Calculated mean nearest-neighbour distance and density of crystals of space group P-62m

Ran 9 crystals of space group P-62m in CP2K with PBEsol. The table lists the resulting mean nearest-neighbour distance and density. Mean atomic mass here is a formula value, not an output of the runs.

| crystal | mean atomic mass (u) | mean nearest-neighbour distance (Å) | density (g/cm³) |
|---|---|---|---|
| SrAs | 81.3 | 2.8789 | 4.40 |
| BaBPF10 | 28.4 | 1.6257 | 3.08 |
| LaPtSn | 150.9 | 2.9628 | 10.47 |
| SrBPF10 | 24.6 | 1.6120 | 3.02 |
| Ti4P2C | 37.9 | 2.2221 | 4.71 |
| Mo4P2C | 65.4 | 2.1930 | 8.32 |
| NbCrSi | 57.7 | 2.4611 | 6.98 |
| SrP | 59.3 | 2.6871 | 3.52 |
| CaBPF10 | 20.9 | 1.6018 | 2.84 |

Largest value of mean nearest-neighbour distance is for LaPtSn (2.9628 Å). Smallest is for CaBPF10 (1.6018 Å). Crystals with a higher mean atomic mass mostly have a larger mean nearest-neighbour distance too. Not without exceptions. Mo4P2C and NbCrSi go against this. Mean atomic mass: 65.4 u for Mo4P2C, 57.7 u for NbCrSi. Mean nearest-neighbour distance: 2.1930 Å for Mo4P2C, 2.4611 Å for NbCrSi. So Mo4P2C has the higher mean atomic mass but the smaller mean nearest-neighbour distance. Mean nearest-neighbour distance along one group of the periodic table: CaBPF10 1.6018 Å, SrBPF10 1.6120 Å, BaBPF10 1.6257 Å. Steady rise.